## A table of volume per atom and band gap for crystals that contain titanium

In the table that follows, each of 11 crystals that contain titanium is listed with its volume per atom and band gap, as calculated in SIESTA with PBEsol+U.

| crystal | structure | volume per atom (Å³) | band gap (eV) |
|---|---|---|---|
| KLaTi2O6 | Fm-3m | 11.990 | 2.117 |
| BaMgZrTiO6 | F-43m | 13.067 | 1.508 |
| Ba2ZrTiO6 | P4mm | 13.778 | 2.482 |
| CaHfTiPbO6 | P-42c | 12.556 | 2.882 |
| ZrTiPb2O6 | Imm2 | 13.365 | 2.529 |
| KLaTi2O6 | Amm2 | 12.066 | 2.236 |
| TiTl2F6 | P-3m1 | 15.887 | 3.997 |
| Sr4Zr2HfTiO12 | P4/m | 13.269 | 3.047 |
| Ba2ZrTiO6 | Pmm2 | 13.830 | 2.313 |
| TiGeO4 | Cmmm | 10.197 | 1.300 |
| PbTiO3 | Amm2 | 12.308 | 2.012 |

The band gap and the volume per atom tend to rise together: where the band gap is larger, the volume per atom is usually larger too. One exception is CaHfTiPbO6 compared with Ba2ZrTiO6 (Pmm2). Its band gap of 2.882 eV exceeds the 2.313 eV of Ba2ZrTiO6 (Pmm2), while its volume per atom of 12.556 Å³ is smaller than the 13.830 Å³ of Ba2ZrTiO6 (Pmm2).